**Computed elastic constant C44 and Poisson's ratio across crystals of three elements**

For 14 crystals of three elements, we calculated the elastic constant C44 and Poisson's ratio with PBE as implemented in the unnamed code.

| crystal | structure | C44 (GPa) | Poisson's ratio |
|---|---|---|---|
| BaTiO3 | cubic perovskite | 119.36 | 0.23 |
| HfMoN2 | P-6m2 | 105.53 | 0.31 |
| PbTiO3 | cubic perovskite | 97.70 | 0.28 |
| MnNiO3 | R-3 | 95.97 | 0.28 |
| ScAlO3 | R3c | 95.89 | 0.27 |
| Ni2AuSn | Heusler | 60.84 | 0.42 |
| Mn2NiO3 | P-3m1 | 46.35 | 0.35 |
| ScBS3 | R-3c | 32.70 | 0.30 |
| Ga7Sb3As4 | R3 | 29.34 | 0.24 |
| Al2SbAs | P3m1 | 26.41 | 0.26 |
| Ga2HgSe4 | I-4 | 25.75 | 0.25 |
| CuScO2 | P6_3/mmc | 21.00 | 0.35 |
| Sn4Se3S5 | R3m | 19.33 | 0.24 |
| SrSn3Te4 | Pm-3m | 12.98 | 0.26 |

No consistent trend connects the elastic constant C44 with the Poisson's ratio in this table. Averaged over the 6 crystals that contain oxygen, the elastic constant C44 is 79.38 GPa, against 39.11 GPa for the rest. BaTiO3 shows the highest elastic constant C44, 119.36 GPa. At the other end, SrSn3Te4 has the lowest elastic constant C44, 12.98 GPa.